Results for crystals of three elements: elastic constant C11, Young's modulus and elastic constant C13

PBEsol calculations in the unnamed code give the elastic constant C11, Young's modulus and elastic constant C13 shown below for 12 crystals of three elements.

```
crystal            C11 (GPa)  Young's modulus (GPa)  C13 (GPa)
NaCdP (P6_3mc)          99.8                  42.52       5.81
MgHg3S4 (P3m1)          82.5                  43.75      43.00
SrMgSi (P-6m2)          94.5                  60.02      21.61
Zn2CdCu (P4/mmm)       115.1                  69.18      89.15
In5As3P2 (R3m)         103.5                  73.55      34.15
In4CoPd (P4/mmm)       140.5                  89.69      74.68
Mg2Ni3N (R-3m)         248.2                 149.46      85.36
TaNiSi4 (R-3m)         226.8                 191.24     105.12
Hf2AsP (P6_3/mmc)      218.5                 215.27     109.16
TiTa2Ru3 (P4/mmm)      403.6                 243.11     210.88
AlCo2W (P4/mmm)        463.4                 364.69     172.15
TiW2B6 (R-3m)          620.3                 462.04     204.59
```

- A higher Young's modulus mostly goes with a higher elastic constant C11.
- This does not hold for Hf2AsP and Mg2Ni3N. Although Hf2AsP has the higher Young's modulus (215.27 GPa against 149.46 GPa), its elastic constant C11 of 218.5 GPa is lower than the 248.2 GPa of Mg2Ni3N.
- Values of elastic constant C11 run from 82.5 GPa (MgHg3S4) up to 620.3 GPa (TiW2B6).